## Table of densities of states near the Fermi level for crystals that contain scandium

The table below gives the densities of states near the Fermi level of 15 crystals that contain scandium, calculated with SCAN in VASP. All structures had first been relaxed with PBEsol, and the calculations were made on those. The mean atomic mass is simply derived from the formula and is not a calculated result.

```json
[
  {"crystal": "ScSbTe2S", "structure": "Cm", "mean atomic mass (u)": 90.8, "DOS within 0.2 eV of the Fermi level (states/eV per atom)": 0.17},
  {"crystal": "ScFeO3", "structure": "R3m", "mean atomic mass (u)": 29.8, "DOS within 0.2 eV of the Fermi level (states/eV per atom)": 0.36},
  {"crystal": "MgScB4", "structure": "Pmmm", "mean atomic mass (u)": 18.8, "DOS within 0.2 eV of the Fermi level (states/eV per atom)": 0.18},
  {"crystal": "Sc2In", "structure": "P6_3/mmc", "mean atomic mass (u)": 68.2, "DOS within 0.2 eV of the Fermi level (states/eV per atom)": 1.25},
  {"crystal": "LuScTe2", "structure": "R-3m", "mean atomic mass (u)": 118.8, "DOS within 0.2 eV of the Fermi level (states/eV per atom)": 0.63},
  {"crystal": "Sc6VTe2", "structure": "P-62m", "mean atomic mass (u)": 64.0, "DOS within 0.2 eV of the Fermi level (states/eV per atom)": 0.66},
  {"crystal": "Sc6NiTe2", "structure": "P-62m", "mean atomic mass (u)": 64.8, "DOS within 0.2 eV of the Fermi level (states/eV per atom)": 1.14},
  {"crystal": "ScTiAl2O6", "structure": "R3", "mean atomic mass (u)": 24.3, "DOS within 0.2 eV of the Fermi level (states/eV per atom)": 0.44},
  {"crystal": "ScHg2Se3F", "structure": "P-6m2", "mean atomic mass (u)": 100.3, "DOS within 0.2 eV of the Fermi level (states/eV per atom)": 0.09},
  {"crystal": "Lu2Sc2Si3", "structure": "P-6m2", "mean atomic mass (u)": 74.9, "DOS within 0.2 eV of the Fermi level (states/eV per atom)": 0.71},
  {"crystal": "Sc2CuSiN4", "structure": "P-6m2", "mean atomic mass (u)": 29.7, "DOS within 0.2 eV of the Fermi level (states/eV per atom)": 0.47},
  {"crystal": "ScPb2PS6", "structure": "Fm-3m", "mean atomic mass (u)": 68.3, "DOS within 0.2 eV of the Fermi level (states/eV per atom)": 0.40},
  {"crystal": "CsSc2P2", "structure": "I4/mmm", "mean atomic mass (u)": 57.0, "DOS within 0.2 eV of the Fermi level (states/eV per atom)": 0.60},
  {"crystal": "SrScFe4Ge4", "structure": "C2/m", "mean atomic mass (u)": 64.6, "DOS within 0.2 eV of the Fermi level (states/eV per atom)": 0.49},
  {"crystal": "Sc6AlHgC2", "structure": "P4/mmm", "mean atomic mass (u)": 52.1, "DOS within 0.2 eV of the Fermi level (states/eV per atom)": 0.58}
]
```

Across these crystals, the mean atomic mass and the density of states near the Fermi level vary without any clear relation to each other. For Sc2In and ScPb2PS6, the mean atomic mass hardly differs (68.2 u against 68.3 u), while the density of states near the Fermi level differs clearly (1.25 states/eV per atom against 0.40 states/eV per atom). At 1.25 states/eV per atom, the density of states near the Fermi level of Sc2In is the highest in the table. That of ScHg2Se3F, at 0.09 states/eV per atom, is the lowest.